# Data brief on crystals of space group Pbam: density and mean nearest-neighbour distance

For 8 crystals of space group Pbam, I give the density and mean nearest-neighbour distance below. These are calculated values, obtained with PET-OMat-S as implemented in UPET. I took the mean atomic mass from the formula, not from the calculations.

```
crystal    density (g/cm³)  mean atomic mass (u)  mean nearest-neighbour distance (Å)
KCO2                 2.291                    21                               1.6700
V2O5                 2.869                    26                               1.7242
Nb2Pd3S8             4.510                    59                               2.3716
Ca2SnO4              4.625                    38                               2.1826
Mg2SnO4              4.756                    33                               2.0556
Nb2Pd3Se8            5.943                    87                               2.4945
Nb2Pd3Te8            6.809                   117                               2.6639
Pb3O4                9.140                    98                               2.2609
```

On the whole, the mean atomic mass follows the density: a higher density mostly comes with a higher mean atomic mass. Compare Mg2SnO4 with Nb2Pd3S8: Mg2SnO4 has the higher density (4.756 g/cm³ versus 4.510 g/cm³), but a mean atomic mass (33 u) that is lower than that of Nb2Pd3S8 (59 u).

Why is Nb2Pd3S8 less dense than Mg2SnO4 when its atoms are heavier? Its volume per atom is 21.6 Å³, against 11.5 Å³ for Mg2SnO4, and that larger volume is enough to outweigh the higher mass. For density, the range runs from 2.291 g/cm³ for KCO2 up to 9.140 g/cm³ for Pb3O4.